Listed below are the mean nearest-neighbour distance and work function of 10 films with (11-20) faces that contain tin, as calculated using PBEsol and the GPAW code.

```
crystal           crystal structure                    film  mean nearest-neighbour distance (Å)  work function (eV)
BaSn5(11-20)                 P6/mmm                   8.0 Å                                3.159                3.73
LiCdSn(11-20)              P6_3/mmc                   9.6 Å                                2.872                4.11
AuSn(11-20)               NiAs type                   8.7 Å                                2.801                4.47
LiGaSnAs2(11-20)                  –  8 Å, Ga at the surface                                2.605                4.48
Al2Cu3Sn(11-20)                   –  8 Å, Sn at the surface                                2.486                4.50
CuAuSn2(11-20)                P-3m1                   4.2 Å                                2.605                4.55
Si3GeSnC3(11-20)               P3m1                   6.7 Å                                1.942                4.55
CdSnTe2(11-20)                 R-3m                   6.5 Å                                2.900                4.58
SnGeSiC(11-20)                 P3m1                   5.6 Å                                2.049                4.97
Si3SnC4(11-20)                 P3m1                   4.8 Å                                1.856                5.03
```

The work function is largest for Si3SnC4(11-20) (5.03 eV) and smallest for BaSn5(11-20) (3.73 eV). Crystals with a larger work function tend to have a smaller mean nearest-neighbour distance. One departure from the trend involves CdSnTe2(11-20) and LiGaSnAs2(11-20): CdSnTe2(11-20) has the larger work function of the two (4.58 eV versus 4.48 eV) but the larger mean nearest-neighbour distance (2.900 Å versus 2.605 Å). For the 3 crystals that contain carbon, the mean work function amounts to 4.85 eV. The remaining crystals average 4.35 eV.